## Films that contain silicon and their surface energy relative to the bulk and H2, minimum direct gap, ionisation energy and electron affinity

The table below lists the surface energy relative to the bulk and H2, minimum direct gap, ionisation energy and electron affinity of 8 films that contain silicon, as calculated with PBE in GPAW.

| crystal | crystal structure | film | surface energy against bulk and H2 (J/m²) | minimum direct gap (eV) | ionisation energy (eV) | electron affinity (eV) |
|---|---|---|---|---|---|---|
| SiC(110) | zinc blende | 4.6 Å, H-capped | -0.09 | 2.9 | 5.24 | 2.525 |
| SiGeSn2(11-20) | P3m1 | 4.3 Å, H-capped | 0.19 | 2.5 | 5.33 | 3.149 |
| Si3GeSn2(11-20) | P3m1 | 4.2 Å, H-capped | 0.22 | 2.0 | 5.05 | 3.093 |
| Si3Sn(11-20) | P3m1 | 8.1 Å, H-capped | 0.10 | 1.9 | 4.78 | 3.258 |
| SiGe3(11-20) | R3m | 6.0 Å, H-capped | 0.29 | 1.5 | 4.70 | 3.357 |
| SiGe(010) | Amm2 | 5.9 Å, H-capped | 0.23 | 1.4 | 4.68 | 3.292 |
| Si3Ge(010) | Cc | 6.7 Å, H-capped | 0.11 | 1.0 | 4.34 | 3.702 |
| Si2Ge(001) | C2/c | 12.9 Å, H-capped | 0.16 | 0.8 | 4.47 | 3.757 |

A larger minimum direct gap is usually accompanied by a higher ionisation energy in this table. An exception is SiC(110) compared with SiGeSn2(11-20). Its minimum direct gap is larger: 2.9 eV versus 2.5 eV. Its ionisation energy is lower: 5.24 eV versus 5.33 eV. Of all the entries, SiC(110) shows the largest minimum direct gap (2.9 eV) and Si2Ge(001) the smallest (0.8 eV).